### Computed gap between filled and empty levels and maximum atomic spin moment for chlorine-doped crystals that contain oxygen

Below are the gap between filled and empty levels and maximum atomic spin moment of 8 chlorine-doped crystals that contain oxygen, obtained from HSE06@PBE calculations in GPAW. The crystal structures had been relaxed beforehand with r2SCAN.

```
crystal    crystal structure                             defect  gap between filled and empty levels (eV)  max. spin moment of an atom (μB)
KBe2BO3F2                R32         Cl-doped, cell of 36 atoms                                     2.827                               0.1
Rb2MoO4                 C2/m         Cl-doped, cell of 28 atoms                                     2.288                               0.6
Na4SeSO8                F222         Cl-doped, cell of 28 atoms                                     1.721                               0.1
Na2PHO4                 P2_1         Cl-doped, cell of 32 atoms                                     2.011                               0.2
LiBO2                 P2_1/c         Cl-doped, cell of 32 atoms                                     2.475                               0.1
SbAsO4                     –  Cl-doped, sheet, cell of 24 atoms                                     1.610                               0.2
CaCO3                   R-3c         Cl-doped, cell of 40 atoms                                     2.998                               0.2
Li3AsO4               Pmn2_1         Cl-doped, cell of 32 atoms                                     1.585                               0.2
```

Knowing the gap between filled and empty levels of a crystal in this set says little about its maximum atomic spin moment. Among these crystals, the gap between filled and empty levels is largest for Cl-doped CaCO3 (2.998 eV) and smallest for Cl-doped Li3AsO4 (1.585 eV).